Below, 13 films that contain arsenic are compared by their surface energy, minimum direct gap and ionisation energy, each calculated with PBEsol as implemented in GPAW.

<table>
<tr><th>crystal</th><th>crystal structure</th><th>film</th><th>surface energy (J/m²)</th><th>minimum direct gap (eV)</th><th>ionisation energy (eV)</th></tr>
<tr><td>Al5As3P2(100)</td><td>Imm2</td><td>7.9 Å</td><td>0.9</td><td>1.2</td><td>5.54</td></tr>
<tr><td>AlIn4As2P3(010)</td><td>Cm</td><td>8.3 Å</td><td>0.7</td><td>1.2</td><td>5.24</td></tr>
<tr><td>GaAlAs2(010)</td><td>Pmc2_1</td><td>6.9 Å</td><td>0.7</td><td>1.4</td><td>5.20</td></tr>
<tr><td>GaAs(11-20)</td><td>wurtzite</td><td>12.0 Å</td><td>0.6</td><td>1.2</td><td>5.05</td></tr>
<tr><td>AlIn2Sb2As(11-20)</td><td>P3m1</td><td>4.4 Å</td><td>0.4</td><td>1.5</td><td>5.05</td></tr>
<tr><td>Ga5InAs6(010)</td><td>Cm</td><td>12.2 Å</td><td>0.7</td><td>0.9</td><td>4.94</td></tr>
<tr><td>MgCd2AsP(11-20)</td><td>P3m1</td><td>4.2 Å</td><td>0.6</td><td>0.9</td><td>4.94</td></tr>
<tr><td>Ga5SbAs4(100)</td><td>Imm2</td><td>8.2 Å</td><td>0.6</td><td>0.9</td><td>4.89</td></tr>
<tr><td>InBAsP(11-20)</td><td>P3m1</td><td>7.4 Å</td><td>0.3</td><td>1.1</td><td>4.89</td></tr>
<tr><td>AlBAsN(11-20)</td><td>R3m</td><td>8.1 Å</td><td>1.2</td><td>0.9</td><td>4.87</td></tr>
<tr><td>Ga3In2As5(100)</td><td>C2</td><td>13.8 Å</td><td>0.8</td><td>0.9</td><td>4.72</td></tr>
<tr><td>GaInBAs3(11-20)</td><td>P3m1</td><td>5.8 Å</td><td>0.3</td><td>0.5</td><td>4.67</td></tr>
<tr><td>AlIn4As3P2(100)</td><td>C2</td><td>14.0 Å</td><td>0.9</td><td>1.0</td><td>4.44</td></tr>
</table>

Broadly, crystals with a larger minimum direct gap also tend to have a higher ionisation energy. Still, there are departures from the trend, such as AlIn2Sb2As(11-20) and Al5As3P2(100). Here AlIn2Sb2As(11-20) has the larger minimum direct gap, at 1.5 eV against 1.2 eV, while its ionisation energy is lower, at 5.05 eV against 5.54 eV. At one end of the range sits Al5As3P2(100), with an ionisation energy of 5.54 eV. At the other end is AlIn4As3P2(100), with 4.44 eV.